**Ionisation energy, electron affinity and minimum direct gap of films with (110) faces**

For 16 films with (110) faces, we calculated the ionisation energy, electron affinity and minimum direct gap. The calculations used HSE06@PBE and were carried out in GPAW. The crystal structures were relaxed beforehand with PBEsol.

| crystal | crystal structure | film | ionisation energy (eV) | electron affinity (eV) | minimum direct gap (eV) |
|---|---|---|---|---|---|
| ZrPdSn(110) | half-Heusler | 4.5 Å | 4.203 | 3.486 | 1.0 |
| Si(110) | diamond | 11.5 Å, H-capped | 5.029 | 3.439 | 1.6 |
| GaP(110) | zinc blende | 5.8 Å | 5.809 | 4.818 | 1.5 |
| ZnCd2Te3(110) | Cmc2_1 | 8.8 Å | 5.836 | 3.336 | 2.5 |
| NbGaO4(110) | C2/m | 10.8 Å | 8.403 | 3.019 | 5.5 |
| CsRbCl2(110) | P4/mmm | 10.1 Å | 6.766 | 0.949 | 5.8 |
| SiC(110) | zinc blende | 9.3 Å, H-capped | 5.710 | 2.729 | 3.0 |
| GaAs(110) | – | 8 Å, As at the surface | 5.345 | 3.671 | 2.0 |
| Rb3I2Br(110) | P4/mmm | 6.0 Å | 5.800 | 1.466 | 4.3 |
| SiCO4(110) | C222_1 | 4.4 Å | 9.975 | 1.560 | 8.6 |
| Y2Si2O7(110) | C2/m | 10.7 Å | 7.650 | 1.712 | 5.9 |
| PtI2(110) | P2_1/c | 10.3 Å | 5.734 | 4.746 | 1.0 |
| LiZn2AgP2(110) | – | 8 Å, Ag at the surface | 4.909 | 3.731 | 1.2 |
| MgSiN2(110) | I-42d | 14.7 Å | 6.245 | 2.183 | 4.3 |
| LiInSe2(110) | I-42d | 8.4 Å | 6.629 | 3.865 | 2.8 |
| CaGeN2(110) | I-42d | 3.8 Å | 5.160 | 2.466 | 2.7 |

Look down the table, and a pattern appears. A larger minimum direct gap generally goes with a smaller electron affinity. Compare LiInSe2(110) with Si(110). The minimum direct gap is 2.8 eV for LiInSe2(110) and 1.6 eV for Si(110). The electron affinity is 3.865 eV for LiInSe2(110) and 3.439 eV for Si(110). So LiInSe2(110) has the larger minimum direct gap but the larger electron affinity.